**Values of density and lattice parameter c in crystals of space group I4/mmm that contain mercury**

Calculations with r2SCAN, run in the unnamed plane-wave code, provide the density and lattice parameter c of the 6 crystals of space group I4/mmm that contain mercury below.

\begin{tabular}{lrr}
\hline
crystal & density (g/cm³) & c (Å) \\
\hline
HgPb2Te2Se & 8.140 & 18.1696 \\
HgPb2Cl6 & 5.493 & 16.9866 \\
HgPb2F6 & 8.369 & 14.0597 \\
AlHg2 & 11.088 & 12.9194 \\
AlCu5Hg2 & 10.956 & 12.6219 \\
HgPb2H6 & 9.121 & 12.1185 \\
\hline
\end{tabular}

At 18.1696 Å, the lattice parameter c of HgPb2Te2Se is the largest in the table. The smallest lattice parameter c belongs to HgPb2H6, with 12.1185 Å. A higher density generally goes along with a smaller lattice parameter c in this table, although the trend is not strict. AlHg2 runs against this trend. Its density is higher than that of HgPb2H6 (11.088 g/cm³ against 9.121 g/cm³), yet its lattice parameter c is larger (12.9194 Å against 12.1185 Å).